This page collects the effective electron mass and band gap of 20 crystals of three elements, as calculated with LDA in VASP. The geometries used here come from an earlier relaxation with r2SCAN. The mean atomic mass was worked out from the formula of each crystal, not from the calculations. Calculations with LDA generally underestimate band gaps compared with measurement.

```
crystal      structure  electron mass (mₑ)  band gap (eV)  mean atomic mass (u)
LaCuO2        P6_3/mmc                0.92           2.44                  58.6
YScO3               Cm                2.24           3.71                  36.4
Si3Sn3N8            R3                0.24           1.45                  39.5
Si5GeN8            I-4                0.66           3.58                  23.2
Rb3SiH7         P4/mbm                0.70           2.48                  26.5
HfNiGe    half-Heusler                0.60           0.58                 103.3
WSnO5             I4mm                1.38           2.14                  54.6
ZnSiN2             R3m                0.25           0.85                  30.4
LiGaSe2          I-42d                0.23           2.00                  58.7
CaMgC4            Cmmm                0.47           1.76                  18.7
Si3GeO8           C2/m                0.48           3.97                  23.7
RbAsF6             R-3                0.82           5.52                  34.3
LiTaO3             R-3                2.72           4.39                  47.2
Si2SnO6           C222                0.62           3.23                  30.1
Cd5Te4Se         I-4m2                0.03           0.35                 115.1
ZrSi2O6           C222                0.60           4.82                  27.0
InCu7O4           C2/m                0.18           0.38                  52.0
ZrSi3O8           C2/m                1.19           2.93                  25.3
AlInO3             R32                0.27           2.54                  38.0
HfWO5             I4mm                0.43           1.44                  63.2
```

In this set, Cd5Te4Se has the smallest effective electron mass, at 0.03 mₑ, and LiTaO3 the largest effective electron mass, at 2.72 mₑ. The effective electron mass and the band gap go roughly together in this table, in that a larger effective electron mass usually comes with a larger band gap. Comparing WSnO5 and Si3GeO8 shows an exception. The effective electron mass is larger for WSnO5 (1.38 mₑ) than for Si3GeO8 (0.48 mₑ). The band gap, however, is smaller for WSnO5 (2.14 eV) than for Si3GeO8 (3.97 eV).